What follows are calculated mean nearest-neighbour distance, density and minimum direct gap for 8 crystals that contain niobium. I did the calculations in ABINIT at the PBE level. Keep in mind that the mean atomic mass is not a computed result. It is fixed by the composition.

```json
[
  {"crystal": "ScNbSi2O8 (I-4m2)", "mean nearest-neighbour distance (Å)": 1.7111, "mean atomic mass (u)": 26.84, "density (g/cm³)": 4.20, "minimum direct gap (eV)": 3.0},
  {"crystal": "LuNbSi2O8 (I-4m2)", "mean nearest-neighbour distance (Å)": 1.7249, "mean atomic mass (u)": 37.67, "density (g/cm³)": 5.64, "minimum direct gap (eV)": 2.8},
  {"crystal": "YNbSi2O8 (I-4m2)", "mean nearest-neighbour distance (Å)": 1.7303, "mean atomic mass (u)": 30.50, "density (g/cm³)": 4.48, "minimum direct gap (eV)": 2.7},
  {"crystal": "LaNbSi2O8 (I-4m2)", "mean nearest-neighbour distance (Å)": 1.7533, "mean atomic mass (u)": 34.66, "density (g/cm³)": 4.75, "minimum direct gap (eV)": 2.4},
  {"crystal": "LiNbO3 (C2/c)", "mean nearest-neighbour distance (Å)": 1.9445, "mean atomic mass (u)": 29.57, "density (g/cm³)": 3.97, "minimum direct gap (eV)": 3.7},
  {"crystal": "Na2TaNbO6 (R3)", "mean nearest-neighbour distance (Å)": 2.0249, "mean atomic mass (u)": 41.58, "density (g/cm³)": 5.62, "minimum direct gap (eV)": 2.8},
  {"crystal": "KNbO3 (R3m)", "mean nearest-neighbour distance (Å)": 2.0695, "mean atomic mass (u)": 36.00, "density (g/cm³)": 4.46, "minimum direct gap (eV)": 3.4},
  {"crystal": "NbN (I4_1md)", "mean nearest-neighbour distance (Å)": 2.2246, "mean atomic mass (u)": 53.46, "density (g/cm³)": 8.11, "minimum direct gap (eV)": 0.7}
]
```

Of all the crystals here, NbN has the highest density, 8.11 g/cm³, and LiNbO3 the lowest density, 3.97 g/cm³. There is a loose tendency for crystals with a higher mean atomic mass to have a higher density too. One case that goes against this is LiNbO3 and ScNbSi2O8: LiNbO3 has the higher mean atomic mass of the two (29.57 u against 26.84 u), yet its density of 3.97 g/cm³ is lower than the 4.20 g/cm³ of ScNbSi2O8. LiNbO3 has the heavier atoms, yet it is less dense than ScNbSi2O8. This comes from the larger volume per atom, 12.4 Å³ compared with 10.6 Å³. The series ScNbSi2O8 4.20 g/cm³, YNbSi2O8 4.48 g/cm³, LaNbSi2O8 4.75 g/cm³ shows the density growing steadily as the element moves down the group.

Calculations of this kind do not tell us whether all of these crystals can actually be made, and some of them exist only on paper.